For 10 crystals of space group P4/mmm that contain selenium, the density of states near the Fermi level, density and maximum atomic spin moment were calculated in VASP with PBEsol, and the table collects the results.

| crystal | DOS within 0.2 eV of the Fermi level (states/eV per atom) | density (g/cm³) | max. spin moment of an atom (μB) |
|---|---|---|---|
| VCdSeO2 | 0.4 | 6.232 | 0.79 |
| ZrVSe4 | 0.4 | 5.988 | 1.85 |
| La2VCoSe6 | 0.8 | 6.638 | 1.41 |
| Zn2Fe6SeC | 0.8 | 7.002 | 2.36 |
| Mn6Zn2SeC | 0.9 | 6.756 | 2.97 |
| Ni2SeO | 0.9 | 7.285 | 0.43 |
| CrWSe6 | 1.0 | 5.260 | 1.97 |
| Zn2Co6SeC | 1.1 | 7.568 | 1.09 |
| V6Zn2SeC | 1.2 | 5.931 | 0.54 |
| Nd2Ti2SeO5 | 3.3 | 6.529 | 3.24 |

In this set, the density of states near the Fermi level did not follow the maximum atomic spin moment in any recognisable pattern. Taken as a group, the 4 crystals that contain vanadium averaged 1.15 μB in maximum atomic spin moment, the remaining ones 2.01 μB.